### Results for crystals of space group I-4 that contain oxygen: band gaps

Using LDA in Quantum ESPRESSO, we computed the band gaps of 9 crystals of space group I-4 that contain oxygen. The table summarizes these results. Structural relaxation preceded these calculations and used PBEsol. The mean atomic mass column requires no calculation. The formula alone determines it.

| crystal | band gap (eV) | mean atomic mass (u) |
|---|---|---|
| SrZrRuPbO6 | 0.000 | 58.31 |
| SiGePb2O8 | 0.000 | 53.59 |
| ZrSiGePbO8 | 1.371 | 43.93 |
| BeTeO4 | 2.655 | 33.43 |
| Mg4ZrGeO8 | 3.115 | 27.79 |
| AlAsO4 | 4.336 | 27.65 |
| BeSeO4 | 3.989 | 25.33 |
| BeSO4 | 6.903 | 17.51 |
| LiSiBO4 | 6.447 | 15.69 |

The band gap decreases monotonically in BeSO4 6.903 eV, BeSeO4 3.989 eV, BeTeO4 2.655 eV, where one element goes down its group. In most cases, the crystals with a larger band gap have a lower mean atomic mass. AlAsO4 and BeSeO4 form an exception. AlAsO4 leads in band gap, with 4.336 eV against 3.989 eV. Its mean atomic mass is higher nonetheless, with 27.65 u against 25.33 u.